**Band gap and effective electron mass of crystals that contain oxygen**

Table of band gap and effective electron mass, calculated with AM05+U in VASP 6.6.1, covering 8 crystals that contain oxygen. Geometries: taken from a prior relaxation with PBEsol. The mean atomic mass needs no calculation beyond the formula.

```
crystal,structure,mean atomic mass (u),band gap (eV),electron mass (mₑ)
V2Zn2O7,C2/m,31.3,2.341,1.373
MgCo2O3,P3m1,31.7,1.254,0.266
AlInCu2O4,C2/m,41.6,1.431,0.432
Ba2SrTi3O9,Cmmm,43.3,2.105,0.598
ScInCu2O4,C2/m,43.9,1.672,0.452
CrSbO3,R3c,44.4,2.348,0.621
GaInCu2O4,C2/m,47.0,0.975,0.365
CuBiO2,R-3m,76.1,0.905,0.436
```

Range of band gap: from 0.905 eV for CuBiO2 up to 2.348 eV for CrSbO3. In crystals whose band gap is larger, the effective electron mass is mostly larger. MgCo2O3 goes against this: its band gap is larger than that of CuBiO2 (1.254 eV against 0.905 eV), yet its effective electron mass of 0.266 mₑ is smaller than the 0.436 mₑ of CuBiO2. Matching band gap does not mean matching effective electron mass here. V2Zn2O7 (2.341 eV) has an effective electron mass of 1.373 mₑ, CrSbO3 (2.348 eV) one of 0.621 mₑ. Split by whether they contain copper: 4 crystals do, with a mean band gap of 1.246 eV, and the rest average 2.012 eV.